For 7 crystals of space group R-3c that contain carbon, we calculated the lattice parameter c and volume per atom with SevenNet-0, using SevenNet. The results are collected in the following table. Keep in mind that the mean atomic mass comes from the chemical formula, not from the calculations.

| crystal | mean atomic mass (u) | c (Å) | volume per atom (Å³) |
|---|---|---|---|
| Ni3C | 47 | 12.920 | 9.8 |
| NiCO3 | 24 | 14.827 | 9.3 |
| MgCO3 | 17 | 15.204 | 9.6 |
| ZnCO3 | 25 | 15.225 | 9.8 |
| MnCO3 | 23 | 15.945 | 10.8 |
| CdCO3 | 34 | 16.601 | 12.0 |
| CaCO3 | 20 | 17.205 | 12.7 |

The lattice parameter c is largest for CaCO3 (17.205 Å) and smallest for Ni3C (12.920 Å). In most cases, the crystal with the larger lattice parameter c also has the larger volume per atom. An exception: MgCO3 has a lattice parameter c of 15.204 Å and Ni3C one of 12.920 Å, so the lattice parameter c of MgCO3 is larger. Even so, the volume per atom of MgCO3 (9.6 Å³) is smaller than that of Ni3C (9.8 Å³).